Calculated substitution energy and density of states near the Fermi level of silver-doped crystals

For this exercise I calculated the substitution energy and density of states near the Fermi level of 10 silver-doped crystals with r2SCAN, running GPAW 26.7.0, and collected the results in the table below.

```
crystal   crystal structure                      defect  substitution energy (eV)  DOS within 0.4 eV of the Fermi level (states/eV per atom)
Zr2Ir                I4/mcm  Ag-doped, cell of 24 atoms                      2.47                                                       1.07
Cu                      fcc  Ag-doped, cell of 27 atoms                      0.53                                                       0.29
Nb2Cd3P4              P-43m  Ag-doped, cell of 36 atoms                      0.01                                                       0.55
Li                      bcc  Ag-doped, cell of 54 atoms                     -0.35                                                       0.44
Ti3Au                 Pm-3n  Ag-doped, cell of 32 atoms                      1.61                                                       1.02
YMg               CsCl type  Ag-doped, cell of 32 atoms                      0.80                                                       0.95
NiSi2              fluorite  Ag-doped, cell of 24 atoms                      0.72                                                       0.21
PtSi                   Pnma  Ag-doped, cell of 32 atoms                      2.39                                                       0.25
Pt                      fcc  Ag-doped, cell of 27 atoms                      0.07                                                       1.41
Y3Pd4                   R-3  Ag-doped, cell of 28 atoms                      1.12                                                       0.53
```

The density of states near the Fermi level ranges from 0.21 states/eV per atom for Ag-doped NiSi2 up to 1.41 states/eV per atom for Ag-doped Pt. Sorting the table by substitution energy does not bring the density of states near the Fermi level values into any recognizable order. The defects are neutral, and their energies are given for atoms exchanged with the pure elements.